For 13 crystals of four elements we calculated the band gaps with B3LYP in VASP, and the table collects the results. The crystal structures were relaxed beforehand with LDA, and these calculations start from those structures. The column with the mean atomic mass needs no calculation at all. You can read it off the formula.

| crystal | structure | band gap (eV) | mean atomic mass (u) |
|---|---|---|---|
| GaInAsP | R3m | 1.1 | 72.61 |
| Mg2CdHg2Te5 | I-4m2 | 1.6 | 120.02 |
| Sc2AlInN4 | Pmmm | 2.4 | 35.97 |
| Zn2Cd2SeS3 | Pmm2 | 2.7 | 66.34 |
| Zr2TeSO2 | P2_1 | 2.8 | 62.35 |
| Hf2TeSO2 | P2_1 | 3.2 | 91.44 |
| Mg2Cd2SeS3 | Pmm2 | 3.2 | 56.07 |
| HfSi4GeN8 | R3m | 3.4 | 33.97 |
| ScAl2InN4 | Pmmm | 3.5 | 33.72 |
| BaCaTi2O6 | Fm-3m | 3.7 | 36.91 |
| ScGaInN3 | P2_1 | 3.9 | 45.25 |
| SiGeSn2O8 | Immm | 3.9 | 38.84 |
| ScAl2GaO6 | R3 | 7.0 | 26.46 |

If you scan the band gap column, the top value belongs to ScAl2GaO6 with 7.0 eV and the bottom value to GaInAsP with 1.1 eV. The mean atomic mass and the band gap mostly pull in opposite directions here. Where the mean atomic mass is higher, the band gap is usually smaller. Not every pair fits. For Hf2TeSO2 the mean atomic mass is 91.44 u and for Sc2AlInN4 it is 35.97 u, so Hf2TeSO2 is ahead there. Its band gap, however, is larger: 3.2 eV for Hf2TeSO2, 2.4 eV for Sc2AlInN4. The same thing happens with ScGaInN3 and HfSi4GeN8. ScGaInN3 has a higher mean atomic mass than HfSi4GeN8 (45.25 u versus 33.97 u), and still its band gap is larger, 3.9 eV compared with 3.4 eV. A quick split helps here: the 5 crystals that contain oxygen come to 4.1 eV in mean band gap, the others to 2.7 eV.